## Fermi velocity and formation energy of crystals of two elements from calculation

Calculations with PBE+D3(BJ) in the unnamed plane-wave code supplied the Fermi velocity and formation energy shown here for 8 crystals of two elements.

| crystal | structure | mean Fermi velocity (×10⁵ m/s) | formation energy (eV/atom) |
|---|---|---|---|
| RuSe2 | CdI2 type | 2.91 | -0.162 |
| CuCl2 | CdI2 type | 1.31 | -0.506 |
| InS | rock salt | 7.78 | -0.534 |
| WSe3 | ReO3 type | 5.82 | 0.301 |
| CuBr2 | C2/m | 3.55 | -0.451 |
| HfTe2 | CdI2 type | 5.09 | -0.815 |
| TiTe2 | CdI2 type | 4.55 | -0.703 |
| MoN | WC type | 6.29 | -0.413 |

Here, Fermi velocity and formation energy show no consistent connection. Values of formation energy range from -0.815 eV/atom for HfTe2 up to 0.301 eV/atom for WSe3.